## Band gap, density and effective electron mass of crystals that contain bromine

The table below lists the band gap, density and effective electron mass of 19 crystals that contain bromine, all calculated with PBEsol in VASP 6.6.1. Measured band gaps are usually larger than those obtained with PBEsol. A word of caution is in order: the calculations do not establish that each of these crystals can be made, and some of them exist only on paper.

| crystal | structure | band gap (eV) | density (g/cm³) | electron mass (mₑ) |
|---|---|---|---|---|
| Li5BrCl4 | Immm | 5.51 | 2.51 | 0.43 |
| Li4BrCl3 | C2/m | 5.47 | 2.59 | 0.44 |
| Cs2BrCl | Heusler | 4.79 | 4.38 | 0.32 |
| Cs4Br3Cl | Im-3m | 4.54 | 4.50 | 0.30 |
| Cs2Mg2I3Br2Cl | Pm | 3.53 | 4.13 | 0.29 |
| Li3YBr6 | Fm-3m | 2.95 | 3.24 | 0.43 |
| Li3AgBr4 | R-3m | 2.88 | 4.49 | 0.35 |
| RbInBrCl | P4mm | 2.42 | 4.42 | 0.32 |
| Cs2SnBr3Cl3 | R-3m | 1.70 | 4.06 | 0.42 |
| InSnBr3 | Pnma | 1.70 | 4.97 | 0.32 |
| Tl3I2Br | P4/mmm | 1.45 | 7.80 | 0.28 |
| Zn2CdBr4F2 | I4/mmm | 1.43 | 4.54 | 0.25 |
| CsPbI2Br | P4/mmm | 1.22 | 4.84 | 0.15 |
| NaCuBr2 | R-3m | 1.20 | 4.71 | 0.24 |
| Rb2SnBr6 | Fm-3m | 1.12 | 4.26 | 0.30 |
| CsRbCd2Br6 | Fm-3m | 0.69 | 4.68 | 0.14 |
| Ag5BrCl4 | C2/m | 0.65 | 6.10 | 0.24 |
| Cu2IBr | R3m | 0.57 | 5.75 | 0.14 |
| Cs2AgAuBr2Cl4 | Fmmm | 0.46 | 4.83 | 0.23 |

The density tends to run against the effective electron mass. Crystals whose effective electron mass is larger mostly show a lower density, though not in every case. The tendency does not hold for Tl3I2Br and CsRbCd2Br6. Here the crystal with the larger effective electron mass, Tl3I2Br (0.28 mₑ against 0.14 mₑ), has the higher density: 7.80 g/cm³ against 4.68 g/cm³. Averaged over the 4 crystals that contain lithium, the density comes to 3.21 g/cm³, compared with 4.93 g/cm³ for the rest. Of all the crystals in the table, Tl3I2Br has the highest density, 7.80 g/cm³, and Li5BrCl4 the lowest, 2.51 g/cm³.